**Computed distance to the site's neighbours and change in volume per atom, point defects in crystals that contain lithium**

The data set covers 11 point defects in crystals that contain lithium. Their distance to the site's neighbours and change in volume per atom are computed values, from LDA calculations run in SIESTA.

| crystal | crystal structure | defect | mean distance to neighbours (Å) | change in volume (%) |
|---|---|---|---|---|
| Li2CuO2 | Immm | Fe-doped, cell of 25 atoms | 1.84 | -0.008 |
| Li3FeF6 | P-31m | 16.7% O | 1.98 | -1.760 |
| Li3Ti4O8 | C2/m | 25% Hf | 2.07 | 4.426 |
| LiTi2O4 | spinel | 12.5% B | 2.13 | 3.598 |
| LiHS | Pmc2_1 | 25% Mn | 2.33 | -7.508 |
| LiPd2Ge | Heusler | 12.5% Al | 2.56 | -0.290 |
| Li2CuSn | F-43m | 12.5% Ni | 2.62 | -0.680 |
| Li2HfPbSe4 | Pmm2 | Bi-doped, cell of 32 atoms | 2.79 | -0.989 |
| Li2ZrRh4Bi | R-3m | 25% Ag | 2.98 | 5.341 |
| CaLiCu4 | Cmmm | 25% Zr, +0.5% biaxial strain in the (100) plane | 3.10 | -0.943 |
| Li2Sn5 | P4/mbm | 10% Bi | 3.11 | 2.000 |

Across these entries, change in volume per atom does not follow distance to the site's neighbours in any obvious way.